**Calculated band gap and effective electron mass of crystals of three elements**

VASP calculations at the r2SCAN level were carried out for 15 crystals of three elements, and the resulting band gap and effective electron mass are tabulated below. All crystal structures had first been relaxed with rev-vdW-DF2 before the values were calculated.

| crystal | band gap (eV) | electron mass (mₑ) |
|---|---|---|
| ZrTi2S6 (P-3m1) | 0.311 | 0.65 |
| Sn8Se3S5 (Cm) | 0.862 | 0.22 |
| In2PCl (P-6m2) | 0.884 | 0.88 |
| HfPtS4 (P2/m) | 0.902 | 0.45 |
| Ge4Se3S (Pc) | 0.981 | 0.24 |
| Ga2PCl (P-6m2) | 1.111 | 0.83 |
| ZrHf2S6 (P-3m1) | 1.134 | 0.67 |
| ZnSnS2 (R3m) | 1.140 | 0.45 |
| ZrSn2S6 (P-3m1) | 1.264 | 0.63 |
| WMoO6 (Pmn2_1) | 1.497 | 0.77 |
| AgPO3 (R3m) | 1.683 | 0.45 |
| MnPS3 (C2/m) | 1.726 | 1.05 |
| SiSn2S4 (P2_1/c) | 2.089 | 0.77 |
| Al3Ga5N8 (Pmm2) | 2.304 | 0.23 |
| MgPb3O4 (I4mm) | 2.483 | 0.47 |

Of all entries, the effective electron mass is largest for MnPS3 (1.05 mₑ) and smallest for Sn8Se3S5 (0.22 mₑ). No systematic connection is found between the effective electron mass and the band gap of the crystals listed. When the 4 crystals that contain phosphorus are taken separately, their mean effective electron mass is 0.80 mₑ, against 0.50 mₑ for all others.